**Crystals of space group I-4m2 that contain lead: density and volume per atom**

I calculated the density and volume per atom of 11 crystals of space group I-4m2 that contain lead with PBEsol, using the unnamed code, and put the results in the table below. The average atomic mass is fixed by the formula, so it doesn't depend on the calculations.

```
crystal    density (g/cm³)  volume per atom (Å³)  mean atomic mass (u)
Si4PbC5               5.42                11.629                  38.0
SrCu4PbO4             7.03                14.477                  61.3
Au4GePb              14.77                20.003                 178.0
Si4Pb                 4.57                23.240                  63.9
Si2Ge3Pb              5.49                24.243                  80.2
Si3Ge5Pb2             5.75                24.892                  86.2
GePb                  9.32                24.940                 139.9
Ge2SnPb2C             7.36                25.963                 115.1
Ge4Pb                 6.32                26.175                  99.5
InPb                  9.30                28.736                 161.0
Sn4Pb                 6.25                36.254                 136.4
```

Of all the entries, Au4GePb comes out with the highest density (14.77 g/cm³), while the lowest density belongs to Si4Pb (4.57 g/cm³). The density and the mean atomic mass follow each other fairly well: a higher density mostly means a higher mean atomic mass, with some exceptions. It doesn't hold for every pair. For SrCu4PbO4 I get a density of 7.03 g/cm³ and a mean atomic mass of 61.3 u, for Si3Ge5Pb2 a density of 5.75 g/cm³ and a mean atomic mass of 86.2 u, so SrCu4PbO4 has the higher density but its mean atomic mass is lower. Si3Ge5Pb2 has heavier atoms than SrCu4PbO4, yet it is less dense. The reason is that each atom in Si3Ge5Pb2 occupies 24.892 Å³, while in SrCu4PbO4 it occupies 14.477 Å³. In the series Si4Pb 4.57 g/cm³, Ge4Pb 6.32 g/cm³, Sn4Pb 6.25 g/cm³, where only one element changes down a group, the density goes up at some steps and down at others. The 4 crystals that contain silicon have a mean density of 5.31 g/cm³, the others one of 8.62 g/cm³.